# How films that contain arsenic compare in electron affinity, mean nearest-neighbour distance and band gap

Each of the 9 films that contain arsenic in this table has its electron affinity, mean nearest-neighbour distance and band gap from a PBEsol calculation run in GPAW 26.7.0.

| crystal | crystal structure | film | electron affinity (eV) | mean nearest-neighbour distance (Å) | band gap (eV) |
|---|---|---|---|---|---|
| AlGaInAs3(010) | Cm | 4.1 Å | 3.70 | 2.44 | 1.63 |
| GaIn2As3(100) | Imm2 | 4.2 Å | 3.62 | 2.48 | 1.52 |
| Al2GaSb2As(100) | Imm2 | 4.2 Å | 3.77 | 2.49 | 1.45 |
| GaAlAs2(11-20) | P3m1 | 12.0 Å | 4.12 | 2.44 | 1.12 |
| Al3As2P(100) | I-4m2 | 9.9 Å | 4.71 | 2.40 | 0.72 |
| LiAsSe2(010) | Cc | 8.1 Å | 4.63 | 2.44 | 0.69 |
| Al4GaAs5(100) | I-4 | 13.5 Å | 4.39 | 2.48 | 0.56 |
| ZnGeAsP(11-20) | R3m | 7.8 Å | 4.72 | 2.32 | 0.36 |
| SrCd2As2(0001) | P-3m1 | 14.7 Å | 4.00 | 2.76 | 0.22 |

Of all the crystals listed, AlGaInAs3(010) has the largest band gap (1.63 eV) and SrCd2As2(0001) the smallest band gap (0.22 eV). As a rule, though not without exceptions, the electron affinity is smaller where the band gap is larger. The rule does not hold for every pair. Al3As2P(100) has a larger band gap than SrCd2As2(0001) (0.72 eV against 0.22 eV), yet a larger electron affinity (4.71 eV against 4.00 eV). Splitting the table helps: the 5 entries that contain gallium average 1.26 eV in band gap, the remaining ones 0.50 eV.